## Computed band gaps for crystals of three elements

We ran RPBE calculations in Quantum ESPRESSO 7.5 for 9 crystals of three elements. The table shows the resulting band gaps. Geometries were taken from an earlier relaxation with r2SCAN. The column with mean atomic mass needs no calculation. The formula fixes it.

```
crystal  structure  mean atomic mass (u)  band gap (eV)
Ta5WN3          Cm                   126            0.0
WMoO6         C2/m                    47            0.4
Li6BiSb       R-3m                    47            0.5
TiGeO4     P-42_1m                    31            1.6
Y2Ti2O7      Fd-3m                    35            2.9
Hf3SiO8       Immm                    58            3.0
Na2CO3    P6_3/mmc                    18            3.7
LaTaO4        P2/c                    64            4.0
YTaO4         P2/c                    56            4.2
```

We see no clear link between the band gap and the mean atomic mass here. The band gap is largest for YTaO4, with 4.2 eV, and smallest for Ta5WN3, with 0.0 eV.